Calculated formation energy, density and volume per atom for crystals that contain zirconium

Calculations with PBEsol in VASP gave the formation energy, density and volume per atom listed here. The table holds 11 crystals that contain zirconium. Mean atomic mass comes from the formula alone. No calculation is needed.

| crystal | structure | formation energy (eV/atom) | density (g/cm³) | mean atomic mass (u) | volume per atom (Å³) |
|---|---|---|---|---|---|
| ZrHfTi2O8 | P-1 | -3.3347 | 6.0 | 41.12 | 11.41 |
| Zr3Si3N8 | P31c | -1.2567 | 4.1 | 33.57 | 13.47 |
| Sr2ZrPbO6 | Pmm2 | -2.5414 | 6.4 | 56.97 | 14.73 |
| ZrAlWC | P-3m1 | -0.3919 | 8.8 | 78.51 | 14.79 |
| ZrHfV2Si4 | Pmmm | -0.4130 | 6.8 | 60.49 | 14.86 |
| ZrTiCu2 | Cm | -0.0736 | 7.2 | 66.55 | 15.31 |
| Zr7NiSi8 | Pm | -0.8395 | 5.7 | 57.62 | 16.89 |
| Zr3Cu4Pb2 | P-62m | -0.1251 | 9.7 | 104.70 | 17.87 |
| Zr7V | P-6m2 | 0.1092 | 6.7 | 86.19 | 21.46 |
| Zr3Sn3P5N3 | P-6 | -0.2810 | 4.2 | 59.05 | 23.13 |
| CsRbZrI6 | F-43m | -1.4393 | 4.7 | 119.00 | 42.13 |

The largest volume per atom in the table belongs to CsRbZrI6. The smallest belongs to ZrHfTi2O8. There is a tendency here. A higher mean atomic mass mostly means a larger volume per atom. Compare ZrAlWC with Zr7NiSi8. ZrAlWC has the higher mean atomic mass: 78.51 u against 57.62 u. Its volume per atom is smaller, though: 14.79 Å³ against 16.89 Å³.